## Crystals of space group P4mm and their mean nearest-neighbour distance, density and net spin moment per atom

The table lists the mean nearest-neighbour distance, density and net spin moment per atom of 7 crystals of space group P4mm, calculated with PBEsol in GPAW.

```
crystal       mean nearest-neighbour distance (Å)  density (g/cm³)  net moment per atom (μB)
CuPb2H4Cl2O4                                1.503             5.52                       0.1
Li2Fe2SbP                                   2.420             5.14                       0.1
TiSbO3                                      1.962             5.64                       0.1
LaCeCo2Si2                                  2.529             6.83                       0.2
ZnFeCuMo                                    2.563             9.07                       0.6
MnCo2Ni2Pt3                                 2.536            14.67                       0.8
Mn3CoNiPt                                   2.511            10.47                       2.2
```

Crystals with a higher density tend to have a larger net spin moment per atom as well. The tendency does not hold for MnCo2Ni2Pt3 and Mn3CoNiPt. Although MnCo2Ni2Pt3 has a higher density, 14.67 g/cm³ compared with 10.47 g/cm³, its net spin moment per atom of 0.8 μB is smaller than the 2.2 μB of Mn3CoNiPt. The mean net spin moment per atom is 1.1 μB among the 3 crystals that contain cobalt and 0.2 μB among the others.